## Results for point defects in crystals that contain titanium: change in volume per atom and distance to the site's neighbours

This entry gives the calculated change in volume per atom and distance to the site's neighbours for 8 point defects in crystals that contain titanium, obtained with PBE in Quantum ESPRESSO.

| crystal | crystal structure | defect | change in volume (%) | mean distance to neighbours (Å) |
|---|---|---|---|---|
| TiSiN2O | Cm | 25% F | -0.25 | 1.945 |
| Li2TiMoO6 | R3 | 25% Zn | 0.51 | 2.147 |
| Ti2V2Si7Ge | C2 | 14.3% Cu | 0.86 | 2.633 |
| TiN | rock salt | Sn-doped, cell of 32 atoms | 2.42 | 2.165 |
| TiSiO4 | Pnc2 | Zr-doped, cell of 24 atoms | 2.72 | 2.091 |
| Ti3CN2 | P-3m1 | 16.7% Hf | 4.11 | 2.242 |
| TiNb2CN2 | P-3m1 | Pb-doped, cell of 24 atoms | 5.87 | 2.374 |
| Ti4AlN3 | P6_3/mmc | 16.7% As | 8.01 | 2.712 |

At 8.01 %, the change in volume per atom of Ti4AlN3 with 16.7% As is the largest in the table. The smallest change in volume per atom belongs to TiSiN2O with 25% F, with -0.25 %. The table shows a tendency for the change in volume per atom to be larger when the distance to the site's neighbours is larger. Compared with Zr-doped TiSiO4, Ti2V2Si7Ge with 14.3% Cu has a larger distance to the site's neighbours (2.633 Å against 2.091 Å) and still a change in volume per atom that is smaller (0.86 % against 2.72 %). A mean change in volume per atom of 0.99 % holds for the 3 crystals that contain oxygen, against 4.25 % for the rest.